# Table of density of states near the Fermi level and work function for films that contain titanium

The following table gives density of states near the Fermi level and work function for 6 films that contain titanium. Each value is a calculated one. The method is BLYP, and the program is SIESTA 5.4.2. A separate relaxation with r2SCAN gave the crystal structures used here.

```
crystal	crystal structure	film	DOS within 0.2 eV of the Fermi level (states/eV per atom)	work function (eV)
ZrTi2N3(10-10)	P-3m1	8.0 Å	0.55	3.23
Ti5MoN6(100)	C2/m	4.5 Å	0.74	2.80
HfTiCN(110)	P4/mmm	8.8 Å	0.24	2.65
TiTaSi2(11-20)	R-3m	5.4 Å	0.93	3.86
Ti2N(001)	rutile	4.5 Å	0.98	2.59
TiNbO4(100)	I-4m2	7.8 Å	0.39	3.44
```

TiTaSi2(11-20) has the largest work function in the table, 3.86 eV. Ti2N(001) has the smallest, 2.59 eV. In this set, the work function does not follow the density of states near the Fermi level in any clear way.